# Table of effective electron mass and band gap for crystals of two elements

Calculated values only: effective electron mass and band gap of 8 crystals of two elements, obtained with GPAW with local orbitals at the LDA level. Relaxation of the structures was done separately, with r2SCAN+D3(BJ), before the runs listed here. Mean atomic mass follows from the chemical formula alone and is given for comparison.

| crystal | electron mass (mₑ) | mean atomic mass (u) | band gap (eV) |
|---|---|---|---|
| SnF4 (C2/c) | 0.498 | 38.94 | 2.997 |
| PbF4 (C2/c) | 0.424 | 56.64 | 1.416 |
| H2O (P4_2nm) | 0.442 | 6.00 | 5.473 |
| H2Se (P4_2nm) | 0.278 | 27.00 | 3.390 |
| As2Se3 (Pnma) | 0.291 | 77.35 | 0.622 |
| As2S3 (Pnma) | 0.347 | 49.20 | 1.032 |
| PbF4 (I4/mmm) | 1.326 | 56.64 | 1.886 |
| H2S (P4_2nm) | 0.350 | 11.36 | 4.289 |

The band gap ranges from 0.622 eV for As2Se3 to 5.473 eV for H2O. Crystals with a higher mean atomic mass mostly have a smaller band gap, though not in every case. PbF4 (I4/mmm) and As2S3 go against this: PbF4 (I4/mmm) has the higher mean atomic mass (56.64 u against 49.20 u), yet its band gap is larger, 1.886 eV against 1.032 eV. The band gap drops steadily down the group in H2O 5.473 eV, H2S 4.289 eV, H2Se 3.390 eV.